Computed mean nearest-neighbour distance and density for crystals that contain arsenic

The table collects the calculated mean nearest-neighbour distance and density of 9 crystals that contain arsenic, obtained with PBEsol as implemented in VASP. The mean atomic mass listed in the table is obtained from the formula alone, not from the calculations.

```
crystal       structure  mean nearest-neighbour distance (Å)  density (g/cm³)  mean atomic mass (u)
Sc4AsP3           Pm-3m                                 2.65            3.886                    43
Al4SbAsP2           I-4                                 2.42            3.305                    46
Al2Ga3As3P2          Cm                                 2.40            4.201                    55
Al3GaInAs5           Pm                                 2.47            4.459                    64
Ga4Sb2AsP           R3m                                 2.48            5.235                    79
ScGaIn2As4         P3m1                                 2.56            4.990                    81
AlGa3TlAs5          R3m                                 2.47            5.601                    82
Ga3Sb2As          P-4m2                                 2.57            5.501                    88
In4As3P      I2_12_12_1                                 2.60            5.396                    89
```

The density is highest for AlGa3TlAs5 (5.601 g/cm³) and lowest for Al4SbAsP2 (3.305 g/cm³). In most cases, the mean atomic mass is higher where the density is higher.

One deviation is seen for AlGa3TlAs5 compared with In4As3P: the density is higher for AlGa3TlAs5 (5.601 g/cm³) than for In4As3P (5.396 g/cm³), whereas the mean atomic mass of AlGa3TlAs5 (82 u) is lower than that of In4As3P (89 u). Although the atoms of In4As3P are heavier, it is less dense than AlGa3TlAs5. This is explained by the room they take up, with a volume per atom of 27.5 Å³ against 24.2 Å³. For the remaining crystals the mean density is 4.196 g/cm³, whereas for the 6 crystals that contain gallium it is 4.998 g/cm³.